The table lists mean nearest-neighbour distance and maximum zone-centre phonon frequency without LO shift for 9 crystals that contain aluminium. All values were calculated at the MACE-MPA-0 level with MACE 0.3.16.

```
crystal,mean nearest-neighbour distance (Å),"max. phonon at Γ, no LO shift (cm⁻¹)"
Ba10Al10InSb (Pmm2),3.1831,261.0
TiNbAl2 (Cmmm),2.7849,285.7
AlIn2TlSbAs3 (Cm),2.6227,304.1
Al5Ru (Amm2),2.6580,328.5
Al2GaCo2 (P3m1),2.4253,331.5
Al3Co3Ni2 (P4mm),2.4309,360.1
Al5As4P (Imm2),2.4376,401.7
LaTiAl2O6 (Imm2),1.9626,758.0
YAlBi2O6 (P4/mmm),2.1138,804.1
```

YAlBi2O6 has the highest maximum zone-centre phonon frequency without LO shift here (804.1 cm⁻¹). Ba10Al10InSb has the lowest (261.0 cm⁻¹). A higher maximum zone-centre phonon frequency without LO shift mostly goes with a smaller mean nearest-neighbour distance here. The tendency does not hold for Al5As4P compared with Al2GaCo2. Al5As4P has the higher maximum zone-centre phonon frequency without LO shift, 401.7 cm⁻¹ against 331.5 cm⁻¹. Its mean nearest-neighbour distance of 2.4376 Å is still larger than the 2.4253 Å of Al2GaCo2. Calculations like these do not show which crystals can be made. A few of the crystals listed exist only on paper.